Table of density of states near the Fermi level and Fermi velocity for crystals that contain germanium

Using FLEUR, the density of states near the Fermi level and Fermi velocity of the 11 crystals that contain germanium collected in this table were computed with LDA (VWN). Prior to computing the properties, each structure was relaxed with r2SCAN. No calculation is involved in the mean atomic mass, which follows from the composition given by the formula.

| crystal | DOS within 0.2 eV of the Fermi level (states/eV per atom) | mean atomic mass (u) | mean Fermi velocity (×10⁵ m/s) |
|---|---|---|---|
| CrCo2Ge (Heusler) | 0.724 | 60.62 | 1.68 |
| V2GeC (R3m) | 0.674 | 46.63 | 3.02 |
| ZnCu2Ge (Heusler) | 0.318 | 66.28 | 8.78 |
| V2GeC (C2/m) | 0.879 | 46.63 | 3.12 |
| LiCo2Ge (Heusler) | 0.650 | 49.36 | 3.49 |
| TaGe (zinc blende) | 0.870 | 126.79 | 3.68 |
| MgCu2Ge (Heusler) | 0.268 | 56.01 | 7.62 |
| GePb (wurtzite) | 0.189 | 139.91 | 4.91 |
| LiCu2Ge (Heusler) | 0.232 | 51.67 | 10.79 |
| TiCo2Ge (Heusler) | 0.805 | 59.59 | 1.92 |
| CdCo2Ge (Heusler) | 0.905 | 75.73 | 2.43 |

There is a general tendency for the Fermi velocity to be lower where the density of states near the Fermi level is higher. One deviation concerns V2GeC (C2/m) and CrCo2Ge, where the density of states near the Fermi level is higher for V2GeC (C2/m) (0.879 states/eV per atom, compared with 0.724 states/eV per atom for CrCo2Ge) but the Fermi velocity of V2GeC (C2/m) (3.12 ×10⁵ m/s) is higher than that of CrCo2Ge (1.68 ×10⁵ m/s). TaGe and V2GeC (R3m) provide a further exception: with 0.870 states/eV per atom, the density of states near the Fermi level of TaGe is higher than the 0.674 states/eV per atom of V2GeC (R3m), while the Fermi velocity of TaGe, at 3.68 ×10⁵ m/s, is higher than that of V2GeC (R3m) (3.02 ×10⁵ m/s).